Here we look at 17 crystals that contain oxygen. Their band gap and effective hole mass, as listed below, are results of calculations with r2SCAN, performed in VASP 6.6.1. Before these calculations were made, the structures were relaxed with PBEsol. Only the mean atomic mass is not a calculated quantity here, as it follows from the formula.

| crystal | structure | band gap (eV) | hole mass (mₑ) | mean atomic mass (u) |
|---|---|---|---|---|
| MgCo2O3 | Cmc2_1 | 0.3 | 1.754 | 31.69 |
| CdFe2O4 | I4_1/amd | 0.8 | 1.194 | 41.16 |
| ScInCu2W4O16 | C2 | 0.9 | 2.160 | 53.26 |
| AlCuW2O8 | C2/c | 0.9 | 2.701 | 48.85 |
| In2SnO5 | Pnma | 1.6 | 1.558 | 53.54 |
| GeNi2O4 | spinel | 2.1 | 1.523 | 36.29 |
| LiV2BiO7 | C2 | 2.6 | 1.384 | 39.07 |
| Hf2GeO6 | P-3m1 | 2.7 | 0.984 | 58.40 |
| Mg3ScGaO6 | R3m | 3.3 | 1.298 | 25.78 |
| Al2GaInO6 | P-3m1 | 3.4 | 1.477 | 33.45 |
| Hf3SiO8 | C2/m | 3.4 | 2.323 | 57.63 |
| Sc2Sn2O7 | Fd-3m | 3.5 | 1.013 | 39.94 |
| Si6GeSnO16 | C2/m | 4.2 | 1.305 | 25.66 |
| LaGdO3 | P3m1 | 4.2 | 1.293 | 68.83 |
| Y2HfTiO7 | Cm | 4.7 | 1.562 | 46.92 |
| LaB2ClO4 | P-1 | 5.3 | 2.352 | 32.50 |
| HfSiO4 | I4_1/amd | 6.1 | 2.361 | 45.10 |

If we compare band gap and effective hole mass, no consistent pattern emerges in this set. It is useful to divide the table into two groups. For the 3 crystals that contain germanium, the mean effective hole mass is 1.271 mₑ. For the other crystals it is 1.745 mₑ.